Calculations with PBE in CP2K 2026.2 supply the effective hole mass and minimum direct gap of 9 crystals of space group P3m1, and the table collects the results.

```
crystal     hole mass (mₑ)  minimum direct gap (eV)
La2YScO6             4.000                    3.477
LaScS3               0.482                    1.814
CaTiSeO2             0.568                    1.361
Zn3Pb5SeS7           1.571                    1.183
Zn2GeO3              2.046                    1.027
CsAu3PCl             0.312                    0.712
ZnCdSe2              0.203                    0.589
ZnCd7Se8             0.179                    0.509
Al2InSbP2            0.204                    0.379
```

Of all the crystals in the table, La2YScO6 has the largest effective hole mass, at 4.000 mₑ, whereas ZnCd7Se8 has the smallest effective hole mass, at 0.179 mₑ. If we order the crystals by effective hole mass, we see that those with a larger effective hole mass mostly also have a larger minimum direct gap, though not in every case. A counterexample is provided by Zn2GeO3, whose effective hole mass of 2.046 mₑ is larger than the 0.482 mₑ of LaScS3, while its minimum direct gap (1.027 eV) is nevertheless smaller than the 1.814 eV of LaScS3.